### Computed maximum shift of a host atom and defect formation energy for point defects in crystals that contain titanium

The table that follows gathers 9 point defects in crystals that contain titanium together with their maximum shift of a host atom and defect formation energy. The values are not measured but calculated, with r2SCAN as implemented in the unnamed code.

| crystal | crystal structure | defect | max. shift of a host atom (Å) | defect formation energy (eV) |
|---|---|---|---|---|
| Hf4TiC2N3 | R3m | Ti-on-Hf antisite (site 1 of 4), cell of 30 atoms | 0.154 | 0.238 |
| ZrHfTi4N6 | C2/m | N vacancy (next to 6 Ti), cell of 23 atoms | 0.081 | 3.079 |
| TiNb2MoSi8 | C222 | Nb vacancy, cell of 23 atoms | 0.225 | 3.288 |
| TiB | Pnma | O interstitial, cell of 33 atoms | 0.398 | -2.574 |
| ZrTiSi4 | Amm2 | Si vacancy (site 3 of 4), cell of 29 atoms | 0.061 | 1.484 |
| TiO2 | P4_2/mnm | O vacancy, cell of 47 atoms | 0.342 | 5.054 |
| Ti3CN2 | P-3m1 | Ti vacancy (next to 6 N), cell of 23 atoms | 0.087 | 4.072 |
| Ti2SeS | Imm2 | H interstitial, cell of 33 atoms | 0.051 | -0.143 |
| Mg2ZrTiS6 | R3 | Mg vacancy (site 2 of 2), cell of 39 atoms | 0.169 | 5.466 |

The maximum shift of a host atom ranges from 0.051 Å for the H interstitial in Ti2SeS to 0.398 Å for the O interstitial in TiB. For these crystals, defect formation energy and maximum shift of a host atom seem to vary independently of one another. For the defect energies, I take the pure elements as the source and sink of atoms and consider only neutral defects.